Crystals that contain yttrium: density, volume per atom, net spin moment per atom and band gap

We calculated density, volume per atom, net spin moment per atom and band gap for 9 crystals that contain yttrium. All values come from PBEsol calculations carried out in the unnamed code.

\begin{tabular}{lrrrrr}
\hline
crystal & structure & density (g/cm³) & volume per atom (Å³) & net moment per atom (μB) & band gap (eV) \\
\hline
Ho3YN4 & Pm-3m & 9.49 & 13.990 & 1.5 & 0.0 \\
HoYN2 & P4/mmm & 8.30 & 14.089 & 1.0 & 0.0 \\
YNb3Mn3Ge6 & P6mm & 7.69 & 16.087 & 0.5 & 0.0 \\
YMn2GeC & Cmcm & 6.85 & 13.734 & 0.5 & 0.0 \\
GdY3Ga4O12 & Pm & 6.76 & 10.984 & 0.3 & 3.8 \\
LaYCo2O6 & P-3m1 & 5.73 & 12.789 & 0.4 & 0.0 \\
Y2Mn2O7 & Fd-3m & 5.56 & 10.856 & 0.5 & 1.2 \\
YCrAsS & P4/nmm & 5.20 & 19.800 & 0.0 & 0.0 \\
Na2CeYSe4 & C2/m & 4.75 & 25.832 & 0.1 & 0.0 \\
\hline
\end{tabular}

The largest volume per atom in the table belongs to Na2CeYSe4 (25.832 Å³), the smallest to Y2Mn2O7 (10.856 Å³). There is a general tendency for a larger volume per atom to go with a smaller band gap.

A departure from this pattern is seen for GdY3Ga4O12 and Y2Mn2O7. Their volumes per atom are 10.984 Å³ and 10.856 Å³, so GdY3Ga4O12 has the larger volume per atom, but the band gaps are 3.8 eV and 1.2 eV, so the band gap of GdY3Ga4O12 is larger. Separating the table into crystals that contain oxygen and those that do not gives mean volumes per atom of 11.543 Å³ for the 3 in the first group and 17.255 Å³ for the rest. GdY3Ga4O12 and Y2Mn2O7 have nearly the same volume per atom (10.984 Å³ and 10.856 Å³), yet their band gaps differ clearly: 3.8 eV and 1.2 eV.